## Elastic constant C12, minimum direct gap and longitudinal speed of sound computed for a set of crystals of space group Fm-3m

Below are the elastic constant C12, minimum direct gap and longitudinal speed of sound of 17 crystals of space group Fm-3m. They were calculated with VASP, using PBEsol.

```
crystal     C12 (GPa)  minimum direct gap (eV)  longitudinal speed of sound (km/s)
Cs2NaYF6           23                    7.081                                3.75
Rb2KAsF6           15                    4.492                                3.73
Rb2PtH6            11                    3.922                                2.51
Sr6ZrO8            51                    3.789                                5.96
BaCaHf2O6          81                    3.562                                6.50
Ba2CdWO6           90                    3.273                                5.24
Ba2CaTeO6          60                    3.265                                5.89
BaSrZr2O6          79                    3.207                                7.10
Cs2CdPbCl6         16                    3.184                                3.29
Ca2ZnWO6          109                    2.846                                6.21
Ba2ZrPbO6          81                    2.392                                5.80
Rb2TiCl6           10                    2.125                                2.84
Sr2TiPbO6          86                    2.002                                6.19
Rb2PtCl6           10                    1.797                                2.47
Cs2PtBr6            8                    1.282                                1.96
Cs2InAgCl6         24                    0.788                                3.42
NbVAg2O6          146                    0.350                                6.84
```

Of all entries, the longitudinal speed of sound of BaSrZr2O6 was highest (7.10 km/s), and that of Cs2PtBr6 was lowest (1.96 km/s). A higher elastic constant C12 generally went together with a higher longitudinal speed of sound. One exception was Ba2CdWO6: its elastic constant C12 was higher than that of BaSrZr2O6 (90 GPa against 79 GPa), yet its longitudinal speed of sound was lower (5.24 km/s against 7.10 km/s). Ba2ZrPbO6 also departed from the tendency when compared with Sr6ZrO8. Its elastic constant C12 was higher (81 GPa against 51 GPa), but its longitudinal speed of sound was lower (5.80 km/s against 5.96 km/s). The 9 crystals that contain oxygen had a mean longitudinal speed of sound of 6.19 km/s, the others one of 3.00 km/s. The calculations did not settle whether every crystal listed can be made. Some are known only on paper.